Calculated work function and mean nearest-neighbour distance for a set of films with (100) faces

The table below lists the work function and mean nearest-neighbour distance of 11 films with (100) faces, calculated with PBE in VASP.

| crystal | crystal structure | film | work function (eV) | mean nearest-neighbour distance (Å) |
|---|---|---|---|---|
| CoNiSi4(100) | Pmmn | 5.7 Å | 4.896 | 2.314 |
| NiPdSi2(100) | Pmn2_1 | 8.5 Å | 4.695 | 2.315 |
| NiRuSi2(100) | P2_1 | 4.6 Å | 4.417 | 2.372 |
| RuAs2(100) | Pnnm | 5.5 Å | 4.732 | 2.374 |
| RuTeSe(100) | Pmn2_1 | 3.9 Å | 4.770 | 2.403 |
| Ni2Pd(100) | Immm | 4.0 Å | 4.561 | 2.435 |
| NiSb2(100) | – | 10 Å, Sb at the surface | 4.396 | 2.502 |
| TiSi(100) | Cmmm | 9.1 Å | 3.870 | 2.631 |
| GaSb(100) | I-4m2 | 11.1 Å | 4.403 | 2.898 |
| HgPtPb4(100) | I422 | 11.3 Å | 3.834 | 2.946 |
| MgPb(100) | Pmma | 16.0 Å | 3.774 | 3.236 |

In this set, a larger mean nearest-neighbour distance generally comes with a smaller work function, although the relation is not strict. The trend has exceptions. RuTeSe(100) has a larger mean nearest-neighbour distance than NiPdSi2(100) (2.403 Å against 2.315 Å), yet its work function, 4.770 eV, is larger than that of NiPdSi2(100), 4.695 eV. MgPb(100) and CoNiSi4(100) mark the lower and upper limits of the work function, with 3.774 eV and 4.896 eV respectively.